Computed isotopically pure lattice thermal conductivity at 300 K and estimated Vickers hardness for crystals that contain aluminium

I computed the isotopically pure lattice thermal conductivity at 300 K and estimated Vickers hardness for 17 crystals that contain aluminium with PBEsol, using VASP 6.6.1, and collect the results in the following table.

```
crystal,"lattice thermal conductivity at 300 K, single isotopes (W/(m K))",estimated Vickers hardness (GPa)
AlGa2N3 (P3m1),142.26,16.6
InAlN2 (Pmc2_1),69.39,12.0
Al3BAs4 (P-43m),61.62,7.3
AlGa2AsP2 (Imm2),37.13,7.2
GaAlAs2 (I-42d),33.58,6.2
Al2GaP2N (Cm),32.92,9.0
AlGa2In2P5 (R3m),28.69,6.2
Al2GaSb2As (Cm),24.45,4.9
AlGaSbAs (R3m),23.08,4.9
Al2InAs3 (Imm2),20.30,5.3
Al5Sb3P2 (R3m),20.20,5.0
Al2InSbP2 (Imm2),19.22,5.2
AlGa2Sb2P (P3m1),18.96,5.3
InAlSb2 (P-4m2),13.25,3.7
Al3GaInSb5 (R3m),13.03,4.1
Al2GaIn2Sb5 (R3m),10.76,3.7
AlIn4Sb5 (R3m),9.30,3.3
```

In most cases, the crystal with the higher estimated Vickers hardness also has the higher isotopically pure lattice thermal conductivity at 300 K. One counterexample is AlGa2Sb2P compared with Al2GaSb2As. Its estimated Vickers hardness is higher (5.3 GPa versus 4.9 GPa), while its isotopically pure lattice thermal conductivity at 300 K is lower (18.96 W/(m K) versus 24.45 W/(m K)).

I average the estimated Vickers hardness separately: 12.5 GPa for the 3 crystals that contain nitrogen, and 5.2 GPa for the rest. Among these crystals, the estimated Vickers hardness of AlGa2N3 is highest, at 16.6 GPa, while that of AlIn4Sb5 is lowest, at 3.3 GPa.